For 11 films with (11-20) faces, the table gives the electron affinity, band gap and ionisation energy calculated with WC in PySCF. Relaxation of the structures had been done with PBE in advance.

| crystal | crystal structure | film | electron affinity (eV) | band gap (eV) | ionisation energy (eV) |
|---|---|---|---|---|---|
| Al2In2SbP3(11-20) | – | 8 Å, Sb at the surface | 3.8 | 1.294 | 5.12 |
| Al5B5Sb2As8(11-20) | – | 9 Å, Sb at the surface | 4.4 | 0.380 | 4.76 |
| CsKBr2(11-20) | R-3m | 7.4 Å | 1.7 | 3.526 | 5.22 |
| Hg2TeSe(11-20) | P3m1 | 4.6 Å | 3.6 | 1.730 | 5.35 |
| AlInSbP(11-20) | P3m1 | 6.4 Å | 4.7 | 0.301 | 5.00 |
| AlBAs2(11-20) | – | 9 Å, As at the surface | 4.5 | 0.382 | 4.93 |
| Al5B5As8P2(11-20) | – | 9 Å, P at the surface | 4.7 | 0.340 | 5.04 |
| InBP2(11-20) | P3m1 | 7.3 Å | 4.3 | 0.573 | 4.89 |
| InP(11-20) | wurtzite | 8.4 Å | 4.0 | 1.416 | 5.42 |
| Cd2TeSe(11-20) | P3m1 | 6.8 Å | 3.8 | 1.682 | 5.44 |
| AlInP2(11-20) | R3m | 8.1 Å | 4.2 | 1.474 | 5.72 |

- Averaged over the 6 crystals that contain aluminium, the electron affinity is 4.4 eV. For the rest it is 3.5 eV.
- The table shows a tendency for a larger band gap to go along with a smaller electron affinity.
- One exception is AlInP2(11-20): its band gap is larger than that of Al2In2SbP3(11-20) (1.474 eV against 1.294 eV), yet its electron affinity is larger (4.2 eV against 3.8 eV).